### Mean nearest-neighbour distance, effective hole mass and band gap of single layers

We calculated mean nearest-neighbour distance, effective hole mass and band gap for 16 single layers with PBE+D3(BJ), using VASP 6.6.1. The table gives the results.

```
crystal,mean nearest-neighbour distance (Å),hole mass (mₑ),band gap (eV)
BaIBr,3.3033,1.41,4.446
GeS2,2.2469,0.69,1.462
Mo3Se2S4,2.4292,0.63,1.691
Cd2SbPS6,2.3032,0.61,1.516
W4Se7S,2.4940,0.45,1.629
BiTeCl,2.9713,0.44,1.846
HfIN,2.4434,0.43,0.968
Ta2Se5,2.3908,0.40,0.775
SnSe2,2.7281,0.38,0.759
ZrPI,2.7019,0.34,1.628
Sb6Te6Se2S,2.9113,0.31,0.866
CrSiTe3,2.5234,0.26,0.369
ZrHf3S8,2.5415,0.25,1.141
Hf4Se5S3,2.5877,0.19,0.622
ZrHf4Se10,2.6723,0.17,0.472
Sc2Te3,2.8641,0.16,0.406
```

Where the effective hole mass is larger, the band gap is mostly larger as well. One exception is GeS2 compared with BiTeCl: its effective hole mass is larger (0.69 mₑ against 0.44 mₑ), but its band gap is smaller (1.462 eV against 1.846 eV). Of the crystals listed, 3 contain iodine. Their mean effective hole mass is 0.73 mₑ, compared with 0.38 mₑ for the others.